# Worked example with crystals that contain oxygen and their shear modulus, transverse speed of sound and longitudinal speed of sound

For this exercise we took 10 crystals that contain oxygen and calculated their shear modulus, transverse speed of sound and longitudinal speed of sound with PET-OMat-S, using UPET. The results are in the table.

<table>
<tr><th>crystal</th><th>structure</th><th>shear modulus (GPa)</th><th>transverse speed of sound (km/s)</th><th>longitudinal speed of sound (km/s)</th></tr>
<tr><td>Ca4P2O</td><td>I4/mmm</td><td>44.3</td><td>4.148</td><td>6.87</td></tr>
<tr><td>HfNb2O6</td><td>P4_2/mnm</td><td>96.0</td><td>3.757</td><td>7.07</td></tr>
<tr><td>ZrHf2Ge2O10</td><td>R3m</td><td>70.1</td><td>2.954</td><td>6.31</td></tr>
<tr><td>FeAsO4</td><td>Cmcm</td><td>52.1</td><td>3.432</td><td>5.90</td></tr>
<tr><td>FeNi3O4</td><td>Pm-3m</td><td>75.0</td><td>3.447</td><td>6.73</td></tr>
<tr><td>HfTi5O6</td><td>P-6</td><td>142.4</td><td>4.667</td><td>7.87</td></tr>
<tr><td>CuScO2</td><td>R-3m</td><td>46.1</td><td>3.212</td><td>6.66</td></tr>
<tr><td>SrPt2O6</td><td>P-31m</td><td>34.1</td><td>2.170</td><td>4.32</td></tr>
<tr><td>HfNb2VO8</td><td>Pmmm</td><td>77.2</td><td>3.530</td><td>7.02</td></tr>
<tr><td>NiMoPb2O6</td><td>Fm-3m</td><td>57.0</td><td>2.572</td><td>5.00</td></tr>
</table>

Next we compared the longitudinal speed of sound with the shear modulus. Crystals with a higher longitudinal speed of sound mostly had a higher shear modulus as well, though not in every case. Not all crystals followed this. Compared with ZrHf2Ge2O10, Ca4P2O had a higher longitudinal speed of sound, 6.87 km/s against 6.31 km/s, and still a lower shear modulus, 44.3 GPa against 70.1 GPa. CuScO2 was also an exception: its longitudinal speed of sound was higher than that of NiMoPb2O6 (6.66 km/s against 5.00 km/s), yet its shear modulus was lower (46.1 GPa against 57.0 GPa).

These results did not show whether each of the crystals can be made in practice, and some of them exist only on paper.